## Crystals of the CsCl type: computed lattice parameter a and density

For 14 crystals of the CsCl type, the lattice parameter a and density were computed with LDA in ABINIT. The table shows them.

| crystal | a (Å) | density (g/cm³) |
|---|---|---|
| KCl | 3.6356 | 2.6 |
| BeNi | 2.5577 | 6.7 |
| FeO | 2.5898 | 6.9 |
| VAs | 3.1063 | 7.0 |
| TiNi | 2.9366 | 7.0 |
| InTe | 3.7925 | 7.4 |
| EuZn | 3.6425 | 7.5 |
| LaAg | 3.7134 | 8.0 |
| MgTl | 3.5752 | 8.3 |
| AlRh | 2.9465 | 8.4 |
| NbRu | 3.1242 | 10.6 |
| PrHg | 3.7167 | 11.0 |
| AlAu | 3.1514 | 11.9 |
| TaN | 2.6982 | 16.5 |

The density ranges from 2.6 g/cm³ for KCl to 16.5 g/cm³ for TaN. For this set, the lattice parameter a and the density appear unrelated.